# Computed ionisation energy, band gap and electron affinity for a set of films that contain aluminium

This table collects the ionisation energy, band gap and electron affinity of 11 films that contain aluminium. The values come from r2SCAN calculations carried out in VASP 6.6.1. Prior to the calculations, each structure was relaxed using PBEsol.

```
crystal,crystal structure,film,ionisation energy (eV),band gap (eV),electron affinity (eV)
Al2CS(11-20),R3m,6.9 Å,4.99,1.40,3.589
Al3As2P(100),I-4m2,4.0 Å,5.95,2.27,3.683
Al2InP3(010),Imm2,5.9 Å,5.79,0.64,5.155
Li3Al3H2F10(110),–,"9 Å, H at the surface",7.96,6.34,1.615
AlH3(11-20),R-3c,6.6 Å,6.62,2.87,3.752
Al2GaInN4(010),–,"12 Å, Ga at the surface",5.74,1.72,4.016
Sc4AlN5(110),I4/mmm,4.4 Å,3.54,1.17,2.365
Al3In2P5(11-20),R3m,4.0 Å,6.00,2.35,3.642
LiAlS2(11-20),P3m1,11.3 Å,6.34,2.87,3.479
AlInB2Sb4(010),Cm,10.1 Å,4.64,0.23,4.408
ScAlN2(110),P4/mmm,10.7 Å,3.76,1.73,2.025
```

Where the ionisation energy is higher, the band gap is mostly larger too. The trend does not hold for Al2InP3(010) against ScAlN2(110). Although Al2InP3(010) has a higher ionisation energy, 5.79 eV compared with 3.76 eV, its band gap of 0.64 eV is smaller than the 1.73 eV of ScAlN2(110). The ionisation energy ranges from 3.54 eV for Sc4AlN5(110) to 7.96 eV for Li3Al3H2F10(110).